# Calculated maximum atomic spin moment and maximum gap near the Fermi level of point defects in crystals that contain oxygen

The maximum atomic spin moment and maximum gap near the Fermi level shown here for 8 point defects in crystals that contain oxygen are calculated values. VASP was used, with TASK as the method. The calculations were done on structures that had previously been relaxed with r2SCAN.

| crystal | crystal structure | defect | max. spin moment of an atom (μB) | max. gap near the Fermi level (eV) |
|---|---|---|---|---|
| TiVO3 | R3c | Mg-doped, cell of 40 atoms | 2.341 | 0.65 |
| Ba2LaRuO6 | P-1 | Se-doped, cell of 40 atoms | 2.185 | 1.22 |
| LaBi2IO4 | P4/mmm | Pb-doped, cell of 32 atoms | 0.096 | 2.52 |
| MgSiO3 | C2/c | 25% Sb | 0.250 | 2.88 |
| HfSiO4 | I4_1/amd | Br-doped, cell of 36 atoms | 0.279 | 3.02 |
| TiO2 | Pnma | 6.25% Sb | 0.240 | 3.31 |
| Li3TaO4 | I-43m | Zn-doped, cell of 32 atoms | 0.462 | 3.60 |
| Li6PBrO5 | F-43m | P vacancy, cell of 51 atoms | 1.083 | 5.80 |

The maximum atomic spin moment cannot be told from the maximum gap near the Fermi level here, since no clear relation between the two is found. For the P vacancy in Li6PBrO5, a maximum gap near the Fermi level of 5.80 eV is calculated, which is the largest in the table. The smallest maximum gap near the Fermi level is that of Mg-doped TiVO3, 0.65 eV.